# Lattice parameters a of crystals of space group P6_3mc that contain carbon

GPAW calculations at the PBE+D3(BJ) level gave the lattice parameters a of the 7 crystals of space group P6_3mc that contain carbon listed here. The mean atomic mass is not a calculated result but follows from the formula.

| crystal | mean atomic mass (u) | a (Å) |
|---|---|---|
| VPC2 | 26.48 | 2.9390 |
| NbPC2 | 36.98 | 3.0155 |
| TaPC2 | 58.99 | 3.0415 |
| VBiC2 | 70.99 | 3.3506 |
| NbBiC2 | 81.48 | 3.4546 |
| TaSbC2 | 81.68 | 3.3706 |
| TaBiC2 | 103.49 | 3.4446 |

NbBiC2 has the largest lattice parameter a in the table (3.4546 Å), and VPC2 has the smallest (2.9390 Å). Mean atomic mass and lattice parameter a mostly rise together here.

TaSbC2 runs against this: its mean atomic mass is higher than that of NbBiC2 (81.68 u against 81.48 u), but its lattice parameter a is smaller (3.3706 Å against 3.4546 Å). Averaged over the 3 crystals that contain phosphorus, the lattice parameter a is 2.9987 Å. The remaining crystals average 3.4051 Å.